# Mean nearest-neighbour distance and density of crystals that contain iron

Below you'll find 10 crystals that contain iron with their mean nearest-neighbour distance and density. These are calculated values. The method was PBEsol, run in Quantum ESPRESSO 7.5.

```
crystal        structure  mean nearest-neighbour distance (Å)  density (g/cm³)
AlFeF5              Immm                                1.817            3.605
FeSbO3               R3c                                1.954            6.075
MgFe2O3           I4/mmm                                2.093            5.365
Fe3Co2Ni          P4/mmm                                2.421            8.666
NbFeAs      half-Heusler                                2.441            8.296
FeCo3Ni3Pd         P-4m2                                2.463            9.663
MnFeNi5Pt           Pmm2                                2.481           10.917
FeRu              P4/nmm                                2.499           10.715
FeCo2Pd           P4/mmm                                2.554            9.838
Mn3Zn12Fe          Im-3m                                2.620            8.132
```

The density of MnFeNi5Pt is the highest here, 10.917 g/cm³. The density of AlFeF5 is the lowest, 3.605 g/cm³. Crystals with a larger mean nearest-neighbour distance mostly have a higher density as well. It is a tendency, not a strict rule. Mn3Zn12Fe and FeCo3Ni3Pd go against this. Mn3Zn12Fe has the larger mean nearest-neighbour distance, 2.620 Å against 2.463 Å. Yet its density is lower, 8.132 g/cm³ against 9.663 g/cm³. Another exception is FeCo2Pd compared with MnFeNi5Pt. FeCo2Pd has the larger mean nearest-neighbour distance, at 2.554 Å against 2.481 Å. Its density is nonetheless lower, at 9.838 g/cm³ against 10.917 g/cm³ for MnFeNi5Pt. The mean density is 9.749 g/cm³ for the 3 crystals that contain nickel. It is 7.432 g/cm³ for all others.